## Crystals that contain bromine and their density, volume per atom and band gap

We have now calculated the density, volume per atom and band gap for 12 crystals that contain bromine, using LDA in SIESTA, and the results are collected in the table. The mean atomic mass in the table follows from the formula alone, so no calculation was needed for it.

```
crystal     structure  density (g/cm³)  mean atomic mass (u)  volume per atom (Å³)  band gap (eV)
Ca4SiIBr3       P-43m             2.91                 61.67                 35.16          0.440
Rb2TeBr5Cl       I4mm             4.41                 81.50                 30.69          1.495
AgBr         wurtzite             5.58                 93.89                 27.92          1.025
SnPbPBr          P2/m             6.78                109.20                 26.75          0.000
Na2Li2AsBr        R3m             2.49                 35.78                 23.86          0.000
SrBrF          P4/nmm             5.08                 62.17                 20.31          5.236
Sr2H2BrCl        P4mm             4.23                 48.77                 19.13          3.681
SbBrO          P4/nmm             6.39                 72.55                 18.85          1.292
Cu4BrCl3        P-43m             4.86                 55.05                 18.83          1.047
Li4BrCl3        Pm-3m             2.72                 26.75                 16.31          6.288
Li6BrClO2      P4/mmm             2.74                 18.90                 11.44          4.622
Li3Ag3H5Br       P3m1             5.42                 35.78                 10.96          0.000
```

- As a rough rule here, the higher the mean atomic mass, the larger the volume per atom.
- SnPbPBr and Ca4SiIBr3 go against this. The mean atomic mass of SnPbPBr is higher (109.20 u versus 61.67 u), but its volume per atom, 26.75 Å³, is smaller than the 35.16 Å³ of Ca4SiIBr3.
- With a mean atomic mass of 61.67 u for Ca4SiIBr3 and 62.17 u for SrBrF, the two are close, yet the volume per atom is 35.16 Å³ for Ca4SiIBr3 and 20.31 Å³ for SrBrF.

LDA usually gives volumes slightly smaller than measured, and so densities that are slightly too high. Whether all of these crystals can be made is not something these calculations tell us, and some are known only on paper.